The table below lists mean nearest-neighbour distance and work function for 12 films that contain boron, calculated with PBE in CP2K.

```
crystal            crystal structure                    film  mean nearest-neighbour distance (Å)  work function (eV)
AlB2P3(10-10)                      –  8 Å, Al at the surface                               2.0241                4.12
NiB(001)                           –   9 Å, B at the surface                               1.9398                5.17
Ni3B2P(001)                        –   9 Å, P at the surface                               2.0111                4.70
YNi2B2C(100)                  I4/mmm                   7.0 Å                               1.8366                4.05
BP(110)                  zinc blende                   4.8 Å                               1.9307                5.89
InB2P3(10-10)                      –  8 Å, In at the surface                               2.0762                4.20
In3B2P5(110)                       –  10 Å, B at the surface                               2.3893                5.71
AlB2(11-20)                   P6/mmm                  10.5 Å                               1.9177                4.72
Nb3B2(100)                    P4/mbm                  12.4 Å                               2.1789                3.93
AlNi3B2(001)                       –  9 Å, Al at the surface                               2.0308                3.88
Ta10B2C3S5(11-20)                  –   8 Å, B at the surface                               2.2505                4.35
OsB2(100)                       Pmmn                   4.3 Å                               1.8778                5.08
```

Values of work function range from 3.88 eV for AlNi3B2(001) to 5.89 eV for BP(110). Across these crystals, mean nearest-neighbour distance and work function vary without a clear connection.